Calculations with PBEsol in VASP gave the Debye temperature and birefringence of 13 crystals that contain boron, which are collected in this table.

```
crystal	structure	elastic Debye temperature (K)	birefringence, extraordinary less ordinary index
GaBN2	P3m1	827.9	0.0849
AlGa2B3N6	P31m	895.7	0.0569
Al2InB3N6	P31m	749.1	0.0446
GaBP2O8	P-4	433.7	0.0371
BAsO4	I-4	489.3	0.0238
B12SbP	R3m	1035.0	0.0182
B4PN3	P-43m	1514.9	0.0000
BN	zinc blende	1905.0	0.0000
NaBO2	I-42d	871.4	-0.0051
SiBPN4	R3	861.1	-0.0134
AlBO3	R-3c	1044.3	-0.0810
LuBO3	R-3c	460.0	-0.0933
MgHfB2O6	R-3	600.8	-0.1325
```

- The calculated Debye temperature was highest for BN (1905.0 K) and lowest for GaBP2O8 (433.7 K).
- In this set of crystals, the Debye temperature gave no clear indication of the birefringence.
- A mean Debye temperature of 649.9 K was found for the 6 crystals that contain oxygen, compared with 1112.7 K for the remaining ones.
- B12SbP and AlBO3 had nearly the same Debye temperature, 1035.0 K and 1044.3 K, but clearly different birefringences, 0.0182 and -0.0810.